**Calculated density, lattice parameter c and lattice parameter b of crystals of space group C2 that contain tin**

Using the unnamed code at the HSE06 level, we obtained the density, lattice parameter c and lattice parameter b of 6 crystals of space group C2 that contain tin, as listed below.

| crystal | density (g/cm³) | c (Å) | b (Å) |
|---|---|---|---|
| NiCu4Sn | 9.0 | 4.9822 | 4.58 |
| Cu4PdSn | 9.4 | 5.1438 | 4.70 |
| Cu4AuSn | 10.8 | 5.3264 | 4.82 |
| Cu3Au2Sn | 12.5 | 5.3513 | 4.68 |
| Cu4AgSn | 9.1 | 5.3748 | 4.84 |
| Cd2Sn2AsP3 | 5.0 | 5.9997 | 5.97 |

Crystals with a larger lattice parameter c tend to have a larger lattice parameter b as well. Exceptions do occur. Cu3Au2Sn has a larger lattice parameter c than Cu4PdSn (5.3513 Å against 5.1438 Å), yet its lattice parameter b is smaller (4.68 Å against 4.70 Å).